### Table of elastic constant C33 and shear modulus for crystals that contain selenium

16 crystals that contain selenium listed. Their elastic constant C33 and shear modulus were calculated with PBE+D3(BJ), run in the unnamed plane-wave code.

| crystal | C33 (GPa) | shear modulus (GPa) |
|---|---|---|
| In8Se5S3 (P3m1) | 34.6 | 15.47 |
| WSeS (P-3m1) | 66.8 | 46.47 |
| ZrTiSe2S2 (P-3m1) | 49.9 | 28.65 |
| Ga2TeSe (P3m1) | 34.2 | 17.97 |
| VSeS (P3m1) | 53.0 | 38.87 |
| ReMoSe2S2 (P3m1) | 65.7 | 38.80 |
| HfSn3Se8 (P-3m1) | 32.8 | 18.68 |
| GaTlTeSe (P-6m2) | 40.8 | 13.49 |
| WTeSe (P-6m2) | 69.7 | 44.19 |
| W2TeSe3 (P-3m1) | 69.0 | 44.09 |
| HfSeS (P-3m1) | 44.3 | 26.84 |
| Hf2Se3S (P-3m1) | 44.2 | 26.86 |
| Mo4Te3Se3S2 (P3m1) | 67.5 | 40.53 |
| In2Se3 (R-3m) | 41.2 | 21.18 |
| GaIn3Se3S (P3m1) | 34.6 | 15.86 |
| In2SeS (P-6m2) | 37.2 | 14.93 |

Where the shear modulus is higher, the elastic constant C33 is mostly higher as well. Not all pairs follow. For HfSn3Se8, shear modulus is 18.68 GPa and elastic constant C33 is 32.8 GPa. For GaTlTeSe, shear modulus is 13.49 GPa and elastic constant C33 is 40.8 GPa. So the higher shear modulus comes with the lower elastic constant C33 here. Ga2TeSe also goes against the trend when compared with In2SeS. Its shear modulus is higher (17.97 GPa vs. 14.93 GPa). Yet its elastic constant C33 is lower (34.2 GPa vs. 37.2 GPa).